The table lists densities of states near the Fermi level for 14 crystals of four elements, calculated with PBEsol in Quantum ESPRESSO. Relaxation of the structures was done earlier, with PBE. The mean atomic mass column comes from the formula, not from the calculations.

| crystal | mean atomic mass (u) | DOS within 0.2 eV of the Fermi level (states/eV per atom) |
|---|---|---|
| Al3CoNiRu (P4mm) | 50 | 0.414 |
| Zr2NbCN2 (I4mm) | 53 | 0.311 |
| HfTi2PbO6 (P4/mmm) | 58 | 0.328 |
| SrRu2PbO6 (I-42m) | 59 | 0.531 |
| TaSi2Ge2C (P3m1) | 66 | 0.355 |
| Zr3Ti3In2C2 (Pmmm) | 67 | 0.748 |
| Nb2WCN2 (P3m1) | 68 | 0.193 |
| Al3NiIrRu (P4mm) | 72 | 0.282 |
| TiTa2Si4Ge2 (C2) | 74 | 0.256 |
| Hf2TaNiSi4 (Pm) | 89 | 0.443 |
| NiPtIr2Si4 (Pm) | 94 | 0.243 |
| NiPt3Si2Ge2 (Pm) | 106 | 0.302 |
| HfTaIn2Si2 (P-3m1) | 108 | 0.489 |
| ScTaIr6B (F-43m) | 154 | 0.376 |

The highest density of states near the Fermi level belongs to Zr3Ti3In2C2 (0.748 states/eV per atom), the lowest density of states near the Fermi level to Nb2WCN2 (0.193 states/eV per atom). Sorting by density of states near the Fermi level gives no clear trend in mean atomic mass.